### Crystals that contain platinum: degree of spin polarisation near the Fermi level, net spin moment per atom and density of states near the Fermi level

We calculated the degree of spin polarisation near the Fermi level, net spin moment per atom and density of states near the Fermi level for 16 crystals that contain platinum with PBEsol in SIESTA 5.4.2, and the results are listed below. Before these calculations, the crystal structures had been relaxed with a different method, r2SCAN. The mean atomic mass only depends on which atoms are in the formula, so it is not part of the calculated results.

```
crystal,mean atomic mass (u),degree of spin polarisation (%),net moment per atom (μB),DOS within 0.2 eV of the Fermi level (states/eV per atom)
Ni4PdPt2 (R3m),104.5,71.97,0.5,1.65
Fe3Pt (Cu3Au type),90.7,67.43,2.2,1.11
Fe3Ni3Pt2 (P-4m2),91.7,62.78,1.4,0.93
Fe3Co3Pt2 (P-4m2),91.8,62.29,1.8,1.00
Co4PtGe (P-6m2),83.9,57.80,1.0,1.28
Fe3Pd3Pt2 (P-4m2),109.6,56.94,1.4,0.89
Fe2NiPt5 (I4/mmm),143.2,49.60,1.1,1.00
Co3Ni3PtW (P-4m2),91.5,49.53,0.4,1.13
MnCo5Pt2 (I4/mmm),92.5,48.43,1.6,1.21
Fe2CoNi3Pt2 (Pmmm),92.1,46.22,1.3,0.66
Fe2PdPt5 (I4/mmm),149.2,40.42,1.1,1.08
Fe2PtSi (F-43m),83.7,39.13,1.3,0.65
MnFe2Pt5 (I4/mmm),142.8,26.18,1.5,0.88
GaFe2Pt (F-43m),94.1,20.32,1.3,0.51
Fe2PtPb (F-43m),128.5,18.22,1.4,0.56
Al3CoNiPt (Amm2),65.6,17.74,0.1,0.57
```

The largest net spin moment per atom belongs to Fe3Pt (2.2 μB), and the smallest to Al3CoNiPt (0.1 μB). For this set of crystals, there is no clear link between the net spin moment per atom and the degree of spin polarisation near the Fermi level. On average, the net spin moment per atom is 1.4 μB for the 11 crystals that contain iron and 0.7 μB for the remaining ones.